Volume per atom, formation energy and density for a set of crystals of space group R3m

Below are volume per atom, formation energy and density of 8 crystals of space group R3m, calculated with PET-OMAD-S using UPET 0.3.1. The column of mean atomic mass is taken from the formulas alone.

| crystal | volume per atom (Å³) | formation energy (eV/atom) | density (g/cm³) | mean atomic mass (u) |
|---|---|---|---|---|
| Si9C5 | 12.27 | 0.416 | 3.02 | 22 |
| ZrSi6Ge2C5 | 13.71 | 0.110 | 4.02 | 33 |
| ZrTi2Nb2N5 | 10.27 | −1.634 | 7.16 | 44 |
| InBAsP | 17.91 | 0.033 | 5.37 | 58 |
| InN | 15.53 | −0.010 | 6.89 | 64 |
| K4ZnBiAs | 39.47 | −0.378 | 3.04 | 72 |
| ZrHfCN | 12.03 | −1.540 | 10.20 | 74 |
| GaInSb2 | 31.58 | −0.081 | 5.63 | 107 |

The density is highest for ZrHfCN and lowest for Si9C5, at 10.20 g/cm³ and 3.02 g/cm³ respectively. On the whole, formation energy runs against density: where the density is higher, the formation energy tends to be lower. InBAsP and K4ZnBiAs go against this: InBAsP has the higher density of the two (5.37 g/cm³ against 3.04 g/cm³), yet its formation energy is higher, 0.033 eV/atom against −0.378 eV/atom. The 3 crystals that contain nitrogen have a mean density of 8.08 g/cm³, the others one of 4.22 g/cm³.

Such calculations leave open whether all of these crystals can be made, since some exist only on paper.